## Computed band gap and formation energy of crystals of space group C2/m that contain oxygen

This table holds band gap and formation energy of 13 crystals of space group C2/m that contain oxygen. None of it is measured. I calculated everything with PBE in Quantum ESPRESSO. The mean atomic mass is not computed. I derived it from the formula.

```
crystal     mean atomic mass (u)  band gap (eV)  formation energy (eV/atom)
LaLuO3                     72.38           3.89                      -3.453
La4Y2O9                    58.50           3.94                      -3.433
Hf2TiNbO8                  52.15           0.00                      -3.104
Ba2LaNbO6                  60.25           3.13                      -3.020
Ba4NbInO8                  63.22           2.58                      -2.593
Ca2ZrRuO6                  36.84           0.00                      -2.533
Li2Al3AuO6                 32.32           2.35                      -2.308
Ga4SnO8                    40.43           1.90                      -1.774
Ga4GeO8                    36.89           2.01                      -1.759
K8NbGaO8                   33.52           0.00                      -1.471
CrPtO2                     69.77           0.00                      -1.334
Na2RuO3                    32.51           0.00                      -1.308
Bi4SbBrO4                 110.16           0.00                      -0.838
```

Crystals with a higher formation energy mostly have a smaller band gap. Ga4GeO8 and Hf2TiNbO8 go against this. Ga4GeO8 has the higher formation energy (-1.759 eV/atom against -3.104 eV/atom), yet its band gap is larger: 2.01 eV against 0.00 eV. I split the table: 3 crystals contain lanthanum, with a mean band gap of 3.65 eV. The rest have a mean of 0.88 eV. Band gaps calculated with PBE are usually smaller than measured ones.